**Calculated band gap and volume per atom for crystals that contain oxygen**

Using VASP 6.6.1 at the LAK level, we have calculated the band gap and volume per atom of 10 crystals that contain oxygen, and the table below sets them side by side.

```
crystal     structure  band gap (eV)  volume per atom (Å³)
WO3            P6/mmm          1.151                 15.21
Ba2HfTiO6        Amm2          3.132                 14.15
SiO2           P6_322          5.767                 15.52
ReW3O12        P4/mmm          0.000                 13.85
BaSrZrHfO6       Pmmm          4.047                 14.69
LiNiO2         P4/mmm          0.000                  7.94
Sr2HfO4        I4/mmm          4.514                 15.42
K3AuO           Pm-3m          0.684                 28.87
Nb2WMoO10       P-4m2          0.000                 14.45
TaO2           rutile          0.000                 12.02
```

We can see a general tendency here: where the band gap is larger, the volume per atom is mostly larger as well. Looking closely, BaSrZrHfO6 and K3AuO do not fit the pattern. The band gap is 4.047 eV for BaSrZrHfO6 and 0.684 eV for K3AuO, while the volume per atom is 14.69 Å³ for BaSrZrHfO6 and 28.87 Å³ for K3AuO, so the volume per atom of BaSrZrHfO6 is smaller. Splitting the table into the 3 crystals that contain hafnium and those that do not, we find mean values of the band gap of 3.898 eV and 1.086 eV respectively.